Results for crystals of three elements: minimum direct gap and effective electron mass

This table collects our mBEEF results for the minimum direct gap and effective electron mass of 11 crystals of three elements. We run all calculations in VASP. These calculations start from structures that we relax beforehand with HSE06.

```
crystal,structure,minimum direct gap (eV),electron mass (mₑ)
AgSbS,Pnma,0.472,0.09
CuInS2,R-3m,1.735,0.24
Si3Sn3N8,C2,1.893,0.26
GaCuS2,R-3m,1.757,0.34
Mg2PN3,Cmc2_1,5.335,0.40
AlCuS2,R-3m,2.501,0.41
YCuS2,R-3m,2.814,0.75
ScCuS2,R-3m,2.272,0.85
NbBiO4,I4_1/a,3.446,1.00
ScNbO4,I4_1/a,4.134,1.90
LuNbO4,I4_1/a,4.343,2.18
```

In most cases, a larger effective electron mass goes with a larger minimum direct gap. The tendency does not hold for ScCuS2 and Mg2PN3. Although ScCuS2 has the larger effective electron mass of the two, 0.85 mₑ against 0.40 mₑ, its minimum direct gap of 2.272 eV is smaller than the 5.335 eV of Mg2PN3. For the remaining crystals the mean effective electron mass is 0.42 mₑ, while for the 3 that contain niobium it is 1.69 mₑ.